## Summary of volume per atom and density for crystals of space group Pc

Calculations with SevenNet-0, carried out in SevenNet, provide the volume per atom and density of the 20 crystals of space group Pc listed below.

| crystal | volume per atom (Å³) | density (g/cm³) |
|---|---|---|
| Al3InO6 | 9.43 | 5.138 |
| Ga3InO6 | 10.48 | 6.652 |
| TiVO4 | 10.58 | 4.257 |
| Li2AlGaO4 | 10.83 | 3.347 |
| ScTaO4 | 11.20 | 7.166 |
| ZrTiO4 | 11.34 | 4.958 |
| HfWO4 | 11.77 | 10.021 |
| AlGaCu2O4 | 11.90 | 5.021 |
| LuTaO4 | 12.33 | 9.428 |
| Cd2SiGeN4 | 12.87 | 6.156 |
| Mg2GeSnN4 | 13.20 | 4.652 |
| Os2P2NCl | 13.90 | 9.790 |
| Cd2SiSnN4 | 14.16 | 6.268 |
| ZrVSe4 | 21.87 | 5.795 |
| Li2MgSnS4 | 22.87 | 2.588 |
| HfTiSe4 | 23.16 | 6.479 |
| ZrHfSe4 | 23.62 | 6.861 |
| Li2MgSnSe3S | 25.54 | 3.461 |
| Li2MgSnSe4 | 26.47 | 3.708 |
| SnSeS | 31.86 | 3.991 |

No clear relation between volume per atom and density is apparent in this table. Dividing the mean atomic mass by the volume per atom gives the density. When these are in u and Å³ respectively, multiplication by 1.6605 gives g/cm³. Whether all of these crystals can be made is not shown by calculations of this kind. Several may exist only on paper.